**Computed mean nearest-neighbour distance and density of crystals that contain silicon**

The mean nearest-neighbour distance and density given here for 10 crystals that contain silicon came from PET-OMat-S calculations run in UPET. The mean atomic mass was worked out from the formula and was not part of the computed results.

| crystal | structure | mean nearest-neighbour distance (Å) | density (g/cm³) | mean atomic mass (u) |
|---|---|---|---|---|
| WSiGe | P4/mmm | 2.65 | 10.8 | 94.9 |
| NbWSi | P-62m | 2.58 | 10.8 | 101.6 |
| Co2Si | antifluorite | 2.29 | 6.6 | 48.7 |
| SiSn2Pb | Pmm2 | 2.74 | 5.8 | 118.2 |
| SiGe3O8 | Cmmm | 1.85 | 5.6 | 31.2 |
| Si6Sn5C | Cm | 2.35 | 4.8 | 64.5 |
| Zr3SiGe2N8 | Pm | 1.89 | 4.5 | 39.9 |
| NbSi4C5 | I-4m2 | 1.92 | 3.9 | 26.5 |
| SiGeO4 | C2 | 1.66 | 2.8 | 27.5 |
| Si3C | R3m | 2.03 | 2.7 | 24.1 |

SiSn2Pb came out with the largest mean nearest-neighbour distance (2.74 Å), while SiGeO4 had the smallest (1.66 Å). Where the mean nearest-neighbour distance was larger, the mean atomic mass was mostly higher too. An example that did not follow was Si3C against SiGe3O8. The mean nearest-neighbour distance was 2.03 Å for Si3C and 1.85 Å for SiGe3O8, yet the mean atomic mass of Si3C (24.1 u) was lower than that of SiGe3O8 (31.2 u).